The 7 elemental crystals considered here were each calculated with EAM, using LAMMPS 22 Jul 2025, and their elastic constant C13 and minimum optical phonon frequency are collected in the table.

| crystal | C13 (GPa) | min. optical phonon at Γ (cm⁻¹) |
|---|---|---|
| Ru (hcp) | 335.08 | 159.4 |
| Au (hcp) | 132.62 | 47.0 |
| Pd (P6_3/mmc) | 140.75 | 58.9 |
| Re (hcp) | 233.99 | 126.9 |
| Ti (P6/mmm) | 47.24 | -91.6 |
| Ta (P6/mmm) | 82.38 | -104.8 |
| Au (P6_3/mmc) | 135.38 | 34.1 |

The data suggest a general tendency: where the elastic constant C13 is higher, the minimum optical phonon frequency is usually higher too. An exception is Ta. Its elastic constant C13 (82.38 GPa) is higher than that of Ti (47.24 GPa), yet its minimum optical phonon frequency, -104.8 cm⁻¹, is lower than the -91.6 cm⁻¹ of Ti. A negative frequency in the phonon table should be read as an imaginary frequency. It signifies that the structure is unstable in this form.